# Crystals of space group P3m1, calculated elastic constant C44 and volume per atom

19 crystals of space group P3m1. Columns: elastic constant C44 and volume per atom. Values calculated with MACE-MPA-0, run in MACE.

```
crystal,C44 (GPa),volume per atom (Å³)
TaNbCrC3,184.14,10.361
TaNb4CrN6,34.79,10.646
ZrNb2VN4,136.69,10.678
HfTa3C2O2,47.11,11.570
Mg4GeSnO8,38.22,12.004
HfV2SiC2,75.75,12.048
Co2NiIr,83.06,12.121
FeNi2Rh,62.97,12.350
PtSi5SnC5,74.74,12.555
Zn2CdCuO4,17.25,13.277
Al2CoCu,43.17,13.350
SiPbC2,34.87,14.541
AlGa2BAs2N2,32.74,14.904
Al3CuAg,25.22,16.569
Co2Ag5Pd2Sn3,14.93,17.385
Ge11C,31.25,21.587
GeSn2C,22.86,22.210
Zn5CdTeS5,14.72,22.290
MgSnPbTe3,29.58,31.724
```

Where the volume per atom is larger, the elastic constant C44 is mostly lower. Exception: PtSi5SnC5 has the larger volume per atom (12.555 Å³ vs 10.646 Å³ for TaNb4CrN6), but its elastic constant C44 is higher (74.74 GPa vs 34.79 GPa). Ge11C and Zn2CdCuO4 also go against the trend: Ge11C has the larger volume per atom (21.587 Å³ vs. 13.277 Å³), but its elastic constant C44 is higher (31.25 GPa vs. 17.25 GPa). TaNb4CrN6 and ZrNb2VN4 match closely in volume per atom (10.646 Å³ vs 10.678 Å³) while differing in elastic constant C44 (34.79 GPa vs 136.69 GPa). Whether every crystal listed here can be synthesized is not settled by calculations of this kind, and some are known only on paper.